I run PBEsol calculations in Quantum ESPRESSO 7.5 for 15 point defects in crystals that contain silver, and the table shows the resulting maximum shift of a host atom and defect formation energy.

```
crystal       crystal structure                                                      defect  max. shift of a host atom (Å)  defect formation energy (eV)
AgAuO                      Cmme                         Au-on-Ag antisite, cell of 24 atoms                           0.23                           0.4
AgAu2                     P-3m1                            O interstitial, cell of 28 atoms                           0.20                           1.5
InAg3                     P-3m1         In-on-Ag antisite (next to 12 Ag), cell of 36 atoms                           0.03                          -0.4
Cu3Ag                Cu3Au type                         Cu-on-Ag antisite, cell of 32 atoms                           0.06                          -0.3
GaAgO2                     R-3m                         Ga-on-Ag antisite, cell of 28 atoms                           0.04                          -0.5
Li4AgF5                    C2/m                  Li vacancy (6-fold site), cell of 29 atoms                           0.51                           4.9
Ag2F                  CdI2 type                                Ag vacancy, cell of 26 atoms                           0.07                           0.7
InAgSe2                   P-4m2                         Ag-on-In antisite, cell of 32 atoms                           0.07                           1.7
MgCdAg2                 Heusler                         Cd-on-Mg antisite, cell of 32 atoms                           0.01                           0.5
Na4Ag4Te2SeS               I4mm  Na vacancy (next to 4 Ag, 1 Se and 4 Te), cell of 23 atoms                           0.08                           1.8
Ag3Au                     P-6m2                                Au vacancy, cell of 35 atoms                           0.06                           0.9
Ag                          fcc                           Ag interstitial, cell of 28 atoms                           0.40                           5.1
ScAg                  CsCl type                                Ag vacancy, cell of 31 atoms                           0.06                           0.9
CrAgS2                      R3m            Ag-on-S antisite (6-fold site), cell of 28 atoms                           0.47                           2.7
NaAgBrCl                    R3m                         Br-on-Ag antisite, cell of 28 atoms                           0.58                           0.9
```

On the whole, the maximum shift of a host atom rises with the defect formation energy: where the defect formation energy is higher, the maximum shift of a host atom tends to be larger too. Compare the Na vacancy in Na4Ag4Te2SeS with the Br-on-Ag antisite in NaAgBrCl. The defect formation energy is 1.8 eV for the Na vacancy in Na4Ag4Te2SeS and 0.9 eV for the Br-on-Ag antisite in NaAgBrCl. The maximum shift of a host atom is 0.08 Å and 0.58 Å. So the Na vacancy in Na4Ag4Te2SeS has the higher defect formation energy and yet the smaller maximum shift of a host atom. The defect formation energy ranges from -0.5 eV for the Ga-on-Ag antisite in GaAgO2 up to 5.1 eV for the Ag interstitial in Ag. These are neutral defects, and the energies count atoms as exchanged with the pure elements.